## Minimum optical phonon frequency, lattice parameter a and bulk modulus of crystals of space group P3m1

For 14 crystals of space group P3m1, minimum optical phonon frequency, lattice parameter a and bulk modulus were calculated with PBE+D3(BJ) using CP2K 2026.2. The results are listed below.

| crystal | min. optical phonon at Γ (cm⁻¹) | a (Å) | bulk modulus (GPa) |
|---|---|---|---|
| GaIn2Sb3 | 29.7 | 4.552 | 43.55 |
| ZnSiN2 | 160.1 | 3.045 | 175.47 |
| Hg2SeS | 11.9 | 4.287 | 50.75 |
| GaInSb2 | 59.0 | 4.482 | 44.01 |
| AlInBi2 | 18.8 | 4.619 | 38.79 |
| In2TlP3 | 34.2 | 4.215 | 59.88 |
| LaAlTe3 | 30.1 | 4.385 | 30.75 |
| Cd2TeSe | 25.3 | 4.477 | 44.95 |
| In2CS | 62.8 | 3.820 | 70.84 |
| AlInSbN | 60.2 | 3.908 | 69.29 |
| GeSeS | 152.0 | 3.526 | 40.49 |
| Ge3C | 49.7 | 3.649 | 82.66 |
| InBSbN | 66.0 | 3.626 | 91.45 |
| ZnHgSe2 | 27.1 | 4.169 | 53.22 |

Lattice parameter a and minimum optical phonon frequency tend to move in opposite directions: where lattice parameter a is larger, minimum optical phonon frequency is usually lower. Compare GaInSb2 and ZnHgSe2: GaInSb2 has the larger lattice parameter a (4.482 Å, 4.169 Å), yet its minimum optical phonon frequency of 59.0 cm⁻¹ is higher than that of ZnHgSe2, 27.1 cm⁻¹. Mean minimum optical phonon frequency is 95.4 cm⁻¹ for the 3 crystals that contain nitrogen and 45.5 cm⁻¹ for the rest. ZnSiN2 has the highest minimum optical phonon frequency, 160.1 cm⁻¹, and Hg2SeS the lowest, 11.9 cm⁻¹.